**Maximum gap near the Fermi level, distance to the site's neighbours and change in volume per atom of point defects in crystals that contain tellurium**

Calculated maximum gap near the Fermi level, distance to the site's neighbours and change in volume per atom for 8 point defects in crystals that contain tellurium. Method r2SCAN+rVV10, program unnamed.

| crystal | crystal structure | defect | max. gap near the Fermi level (eV) | mean distance to neighbours (Å) | change in volume (%) |
|---|---|---|---|---|---|
| Ge2As2Te5 | P-3m1 | Sb-doped, cell of 36 atoms | 0.28 | 3.0247 | 0.71 |
| Bi2TeO2 | I4/mmm | Se-doped, cell of 25 atoms | 0.31 | 3.6911 | −1.57 |
| MgAg2SnTe4 | I-42m | Zn-doped, cell of 40 atoms | 0.31 | 2.6727 | −0.93 |
| GeSb2Te4 | R3m | Lu-doped, cell of 28 atoms | 0.33 | 3.0142 | 0.39 |
| Mo3Te4 | R-3 | Mn-doped, cell of 28 atoms | 0.38 | 2.6567 | −1.24 |
| GaCuTe2 | I-42d | Cd-doped, +1.6% biaxial strain in the (001) plane, cell of 32 atoms | 0.51 | 2.8083 | 2.09 |
| Sb2Te3 | R-3m | 12.5% Cu | 0.58 | 3.1191 | −4.03 |
| WMo3Te7S | Cm | Sb-doped, cell of 48 atoms | 0.70 | 2.7566 | −0.44 |

Maximum gap near the Fermi level versus distance to the site's neighbours: no discernible pattern. The largest distance to the site's neighbours belongs to Se-doped Bi2TeO2 (3.6911 Å) and the smallest to Mn-doped Mo3Te4 (2.6567 Å).